# Calculated band gap and mean nearest-neighbour distance for films with (010) faces that contain arsenic

The values below were calculated, not measured. They cover band gap and mean nearest-neighbour distance for 15 films with (010) faces that contain arsenic and were obtained with PBEsol in GPAW.

```
crystal	crystal structure	film	band gap (eV)	mean nearest-neighbour distance (Å)
Al4As3P(010)	Cm	4.0 Å	2.005	2.3577
Al4SbAs2P(010)	Cm	10.2 Å	0.602	2.4253
GaAlAs2(010)	Pmc2_1	13.8 Å	1.202	2.4377
AlGa2In2As5(010)	Cm	4.1 Å	1.563	2.4519
AlIn2As3(010)	Imm2	12.6 Å	0.923	2.5198
AlGa2Sb2As(010)	Imm2	4.2 Å	1.067	2.5200
Al2InSbAs2(010)	Imm2	8.5 Å	0.523	2.5274
Ta3As2P(010)	Imm2	15.2 Å	0.000	2.5276
Al2In3SbAs4(010)	Cm	8.5 Å	1.001	2.5390
TaNbAs2(010)	Imm2	6.9 Å	0.000	2.5431
Al2Ga3Sb4As(010)	Cm	6.4 Å	0.000	2.5769
Si3GeSn6As2(010)	–	8 Å, As at the surface	0.000	2.5897
In3SbAsP(010)	Imm2	8.7 Å	0.649	2.6117
In2WMoAs2(010)	C2/m	8.3 Å	0.000	2.6122
In6SbAs5(010)	Cm	19.6 Å	0.272	2.6382
```

On the whole, a larger mean nearest-neighbour distance went with a smaller band gap in this table. Against this tendency, In3SbAsP(010) had a larger mean nearest-neighbour distance than Ta3As2P(010) (2.6117 Å and 2.5276 Å) but a larger band gap (0.649 eV and 0.000 eV). Although Al2In3SbAs4(010) and TaNbAs2(010) were close in mean nearest-neighbour distance (2.5390 Å, 2.5431 Å), their band gap was not: 1.001 eV for Al2In3SbAs4(010), 0.000 eV for TaNbAs2(010).